### A comparison of formation energy, band gap and lattice parameter a across crystals of space group Pmn2_1 that contain sulfur

This table collects calculated formation energy, band gap and lattice parameter a for 6 crystals of space group Pmn2_1 that contain sulfur. The calculations were carried out in GPAW 26.7.0 with PBE+D3(BJ).

```
crystal    formation energy (eV/atom)  band gap (eV)   a (Å)
WMoTe3S                         -0.33            0.7  3.3988
BiSbS2Br2                       -0.69            1.7  3.9765
WMoTe2SeS                       -0.47            0.6  3.3476
WMoSe3S                         -0.70            0.8  3.2445
VReTeS3                         -0.73            0.3  3.1823
WMoS4                           -0.81            0.0  3.1848
```

Broadly speaking, the lattice parameter a and the band gap rise together, though there are some exceptions. One exception concerns WMoTe3S and WMoSe3S. The lattice parameter a is larger for WMoTe3S (3.3988 Å) than for WMoSe3S (3.2445 Å), while the band gap of WMoTe3S, at 0.7 eV, is smaller than that of WMoSe3S, at 0.8 eV. BiSbS2Br2 comes out with the largest lattice parameter a in the table, 3.9765 Å, whilst VReTeS3 has the smallest lattice parameter a, 3.1823 Å.

It is worth bearing in mind that PBE+D3(BJ) usually gives band gaps smaller than those measured.